## Point defects in crystals that contain tin: defect formation energy and gap between filled and empty levels

For 17 point defects in crystals that contain tin the table gives defect formation energy and gap between filled and empty levels. The numbers were calculated with PBE, run in VASP 6.6.1.

| crystal | crystal structure | defect | defect formation energy (eV) | gap between filled and empty levels (eV) |
|---|---|---|---|---|
| Mg4SiSnO8 | F-43m | O interstitial, cell of 29 atoms | 1.6 | 2.54 |
| GeSnO4 | P2_1/c | O vacancy (next to 1 Ge and 2 Sn), cell of 23 atoms | 3.2 | 0.85 |
| Sn4SeS7 | R3m | S interstitial, cell of 25 atoms | 1.2 | 0.40 |
| Si3Ge5Sn2 | I-4m2 | Ge vacancy (site 1 of 3), cell of 29 atoms | 3.2 | 0.00 |
| SiGe3Sn2N8 | R-3m | N vacancy (next to 2 Ge, 1 Si and 1 Sn), cell of 27 atoms | 1.6 | 0.00 |
| Si7Sn | Pm | Si vacancy (site 5 of 14), cell of 31 atoms | 2.0 | 0.00 |
| Cu2ZnSnSe4 | I-4 | Cu-on-Sn antisite, cell of 32 atoms | 1.1 | 0.00 |
| SnO2 | P4_2/mnm | H interstitial, cell of 25 atoms | 0.5 | 0.00 |
| Si3Sn | P-4m2 | Sn vacancy, +1.6% biaxial strain in the (001) plane, cell of 31 atoms | 3.5 | 0.00 |
| Si3SnO8 | Cmmm | O vacancy (next to 1 O, 2 Si and 1 Sn), cell of 23 atoms | 3.5 | 2.85 |
| SiSn3C4 | P-43m | O interstitial, cell of 33 atoms | -0.7 | 1.15 |
| Ge7Sn | P3m1 | Ge-on-Sn antisite, +3% biaxial strain in the (0001) plane, cell of 32 atoms | 0.0 | 0.00 |
| Si9Sn | R3m | Sn-on-Si antisite (site 6 of 9), cell of 30 atoms | -0.3 | 0.00 |
| Si5Ge2Sn | R3m | Sn-on-Si antisite (site 1 of 5), cell of 32 atoms | 0.4 | 0.13 |
| Sn3N4 | P6_3/m | Cu interstitial, cell of 29 atoms | 1.2 | 0.00 |
| Ti2SnPb3O9 | Cmm2 | Pb vacancy (site 1 of 2), cell of 29 atoms | 4.0 | 0.30 |
| Si3Ge4Sn | Amm2 | Si-on-Sn antisite, −2% biaxial strain in the (001) plane, cell of 32 atoms | -0.5 | 0.07 |

The highest defect formation energy belongs to the Pb vacancy in Ti2SnPb3O9, at 4.0 eV, and the lowest defect formation energy to the O interstitial in SiSn3C4, at -0.7 eV. Plot defect formation energy against gap between filled and empty levels for this set and you get a scatter without an obvious trend. Split the table: the 5 crystals that contain oxygen average 2.6 eV in defect formation energy, the remaining ones 1.1 eV.